# Computed density and volume per atom of crystals that contain indium

The following table summarizes calculated density and volume per atom for 14 crystals that contain indium. The calculations employed MACE-MPA-0 as implemented in MACE. The mean atomic mass listed in the table is derived from the composition rather than from the calculations.

| crystal | mean atomic mass (u) | density (g/cm³) | volume per atom (Å³) |
|---|---|---|---|
| In3Ni5AgAu7 (Amm2) | 133 | 13.324 | 16.55 |
| In4Ag3Sn (P4mm) | 113 | 8.124 | 23.04 |
| InSn3 (Fm-3m) | 118 | 7.122 | 27.45 |
| In5BiSb4 (Imm2) | 127 | 5.743 | 36.72 |
| InCuSe2 (P-4m2) | 84 | 5.494 | 25.41 |
| AlInSe2 (P4/mmm) | 75 | 5.306 | 23.45 |
| InI3O9 (P6_3) | 49 | 4.825 | 16.93 |
| GaIn4As2P3 (Cm) | 77 | 4.785 | 26.78 |
| Ga2In2AsP3 (Pmm2) | 67 | 4.564 | 24.42 |
| InBiH6 (Fm-3m) | 41 | 4.184 | 16.36 |
| NaInCuS3 (Imm2) | 50 | 4.034 | 20.41 |
| Al2In2AsP3 (Cmm2) | 56 | 3.890 | 24.09 |
| Al2GaInP3N (Pm) | 43 | 3.708 | 19.34 |
| KNa3Al2In2 (P-4m2) | 49 | 3.215 | 25.29 |

The density generally follows the mean atomic mass, being higher in crystals whose mean atomic mass is higher. This tendency is not without exceptions. Although Al2In2AsP3 has the higher mean atomic mass (56 u against 49 u for InI3O9), its density of 3.890 g/cm³ is lower than that of InI3O9, 4.825 g/cm³.

Density depends on both mean atomic mass and volume per atom. In the case of Al2In2AsP3 and InI3O9, the heavier atoms of Al2In2AsP3 are more than offset by its volume per atom of 24.09 Å³, compared with 16.93 Å³ for InI3O9, so that Al2In2AsP3 is the less dense of the two. A comparable exception arises for KNa3Al2In2 and InBiH6. The higher mean atomic mass belongs to KNa3Al2In2 (49 u, compared with 41 u for InBiH6), but the density of KNa3Al2In2, 3.215 g/cm³, is lower than that of InBiH6, 4.184 g/cm³. For KNa3Al2In2 the volume per atom is 25.29 Å³, whereas for InBiH6 it is 16.36 Å³. This difference outweighs the heavier atoms of KNa3Al2In2, which is consequently the less dense crystal. Of all entries, In3Ni5AgAu7 shows the highest density, 13.324 g/cm³, whereas the density of KNa3Al2In2, 3.215 g/cm³, is the lowest.